Computed distance to the site's neighbours and change in volume per atom for a set of point defects in crystals that contain cobalt

Listed: distance to the site's neighbours and change in volume per atom of 10 point defects in crystals that contain cobalt. All values were calculated with PET-OMat-S in UPET.

```
crystal   crystal structure                                           defect  mean distance to neighbours (Å)  change in volume (%)
MgCoO2                 R-3m                                           25% Bi                           2.3327                 10.41
CoS               NiAs type                       Bi-doped, cell of 36 atoms                           2.6962                  7.12
YCo4Si                P-6m2                                           25% Bi                           2.5657                  4.42
CoSb3                  Im-3                                           25% Ru                           2.6102                  2.12
CoPtSiGe                 Pm                                           25% Ga                           2.6443                  1.34
Fe9Co7                Pm-3m                                         5.56% Ru                           2.5127                  1.14
ZnCo2S4              spinel                       Mn-doped, cell of 28 atoms                           2.3240                  0.96
CoPd                   P3m1                                           25% Fe                           2.6801                  0.86
Al7Co                   P-1                       Mn-doped, cell of 32 atoms                           2.7455                  0.58
NbCo2                  R-3m  25% Ni, +0.5% biaxial strain in the (111) plane                           2.3660                  0.51
```

The change in volume per atom ranges from 0.51 % for NbCo2 with 25% Ni to 10.41 % for MgCoO2 with 25% Bi. The change in volume per atom does not follow the distance to the site's neighbours in any clear way here. For MgCoO2 with 25% Bi and Mn-doped ZnCo2S4, the distances to the site's neighbours nearly coincide at 2.3327 Å and 2.3240 Å, whereas the change in volume per atom is 10.41 % for MgCoO2 with 25% Bi and 0.96 % for Mn-doped ZnCo2S4.